Calculated extinction coefficient at 193 nm, extinction coefficient at 589 nm and lattice parameter a of crystals of space group R-3m

This table covers 6 crystals of space group R-3m. For each crystal it gives the extinction coefficient at 193 nm, extinction coefficient at 589 nm and lattice parameter a. The values come from calculations with r2SCAN+D3(BJ) in VASP.

| crystal | extinction coefficient at 193 nm | extinction coefficient at 589 nm | a (Å) |
|---|---|---|---|
| TaS2 | 1.952 | 1.929 | 3.364 |
| P | 3.333 | 3.944 | 3.439 |
| Bi2TeSe2 | 1.434 | 2.945 | 4.234 |
| ZnCN2 | 1.354 | 0.000 | 3.222 |
| ZnCdC2N4 | 1.155 | 0.000 | 3.372 |
| CdCN2 | 1.248 | 0.000 | 3.536 |

- The extinction coefficient at 193 nm and the extinction coefficient at 589 nm tend to rise together. There may be exceptions.
- Not every pair follows the trend. For TaS2, the extinction coefficient at 193 nm is 1.952 and the extinction coefficient at 589 nm is 1.929. For Bi2TeSe2, they are 1.434 and 2.945. So TaS2 has the higher extinction coefficient at 193 nm but the lower extinction coefficient at 589 nm.
- Split the table into two groups. The 3 crystals that contain carbon have a mean extinction coefficient at 589 nm of 0.000. The rest have a mean of 2.939.